Substitution energy, distance to the site's neighbours and density of states near the Fermi level of germanium-doped crystals that contain carbon

Data: substitution energy, distance to the site's neighbours and density of states near the Fermi level of 13 germanium-doped crystals that contain carbon, each value calculated in VASP with PBEsol.

```
crystal     crystal structure                      defect  substitution energy (eV)  mean distance to neighbours (Å)  DOS within 0.4 eV of the Fermi level (states/eV per atom)
TiMo3C2N2               P-3m1  Ge-doped, cell of 32 atoms                     3.315                            2.346                                                       0.36
TiTa3Al2C2               P3m1  Ge-doped, cell of 32 atoms                     5.170                            2.367                                                       0.37
Hf2TiCN2                 P3m1  Ge-doped, cell of 24 atoms                     3.739                            2.419                                                       0.30
ZrTiCN                    R3m  Ge-doped, cell of 32 atoms                     3.249                            2.425                                                       0.35
TiTa2C3                 P-3m1  Ge-doped, cell of 24 atoms                     4.235                            2.429                                                       0.31
Hf4CN3                  Pm-3m  Ge-doped, cell of 32 atoms                     4.593                            2.431                                                       0.29
ZrTa4C5                  I4/m  Ge-doped, cell of 30 atoms                     3.973                            2.444                                                       0.32
HfC                 rock salt  Ge-doped, cell of 32 atoms                     3.164                            2.474                                                       0.15
Nb2AsC               P6_3/mmc  Ge-doped, cell of 32 atoms                     0.432                            2.665                                                       0.35
Sr2Sc2As2C              P-6m2  Ge-doped, cell of 28 atoms                    -1.704                            2.703                                                       0.44
TiNb3Al2C2               P3m1  Ge-doped, cell of 32 atoms                    -0.319                            2.945                                                       0.36
Ta2AlC               P6_3/mmc  Ge-doped, cell of 32 atoms                     0.289                            2.945                                                       0.34
Ti4AlSbC2               P-6m2  Ge-doped, cell of 32 atoms                    -0.615                            2.972                                                       0.50
```

A higher substitution energy generally goes with a smaller distance to the site's neighbours. An exception: Ge-doped Hf4CN3, with a higher substitution energy than Ge-doped TiMo3C2N2 (4.593 eV against 3.315 eV), has a distance to the site's neighbours of 2.431 Å, which is larger than the 2.346 Å of Ge-doped TiMo3C2N2. Likewise, Ge-doped ZrTa4C5 has a higher substitution energy than Ge-doped ZrTiCN (3.973 eV vs. 3.249 eV) and nevertheless a larger distance to the site's neighbours (2.444 Å vs. 2.425 Å). The distance to the site's neighbours ranges from 2.346 Å for Ge-doped TiMo3C2N2 to 2.972 Å for Ge-doped Ti4AlSbC2. The defects are neutral, and their energies refer to atoms exchanged with the pure elements.